# Bulk modulus and elastic constant C44 of crystals of space group R3 that contain oxygen

The table that follows gathers 10 crystals of space group R3 that contain oxygen together with their bulk modulus and elastic constant C44. The values are not measured but calculated, with MACE-MPA-0 as implemented in MACE. Whether all of these crystals can be synthesised is not something these calculations reveal, and some of them exist only on paper.

```
crystal,bulk modulus (GPa),C44 (GPa)
FeNi2PO6,210,88
Mn2NiSnO6,175,71
Sc2Al3In3O12,173,77
Gd2AlGaO6,158,61
Y3Sc2In3O12,148,63
ZnIn2SnO6,140,45
AlInO3,140,54
ScInO3,129,49
ZnPbBi2O6,79,22
BaCo2SbAsO8,56,24
```

Looking down the table, I see that the crystals with a higher elastic constant C44 mostly show a higher bulk modulus too. Consider Sc2Al3In3O12 and Mn2NiSnO6. The elastic constant C44 is 77 GPa for Sc2Al3In3O12 and 71 GPa for Mn2NiSnO6, so Sc2Al3In3O12 has the higher elastic constant C44. Its bulk modulus, however, is lower: 173 GPa, as against 175 GPa.